Band gap and effective electron mass of crystals of two elements, calculated values

For 11 crystals of two elements, the band gap and effective electron mass given below were calculated at the MS2 level using GPAW 26.7.0.

```
crystal     structure  band gap (eV)  electron mass (mₑ)
SiSn         wurtzite           0.64                0.14
K2Te     antifluorite           2.66                0.33
TlI         CsCl type           1.65                0.29
NaCl        rock salt           5.96                0.41
Rb2S     antifluorite           2.42                0.37
NaBr        rock salt           5.00                0.34
SiO2         P4_12_12           6.04                0.52
NaH         rock salt           4.32                0.48
GeO2         P4_12_12           3.66                0.44
NaI         rock salt           4.49                0.29
TlBr        CsCl type           1.93                0.20
```

Among the crystals listed, SiO2 has the largest effective electron mass (0.52 mₑ) and SiSn the smallest (0.14 mₑ). Crystals with a larger band gap tend to have a larger effective electron mass as well.

The tendency does not hold for NaI compared with Rb2S. Although the band gap of NaI is larger, 4.49 eV as opposed to 2.42 eV, its effective electron mass of 0.29 mₑ is smaller than the 0.37 mₑ of Rb2S. Along NaCl 0.41 mₑ, NaBr 0.34 mₑ, NaI 0.29 mₑ, the effective electron mass declines consistently as the varying element descends its group.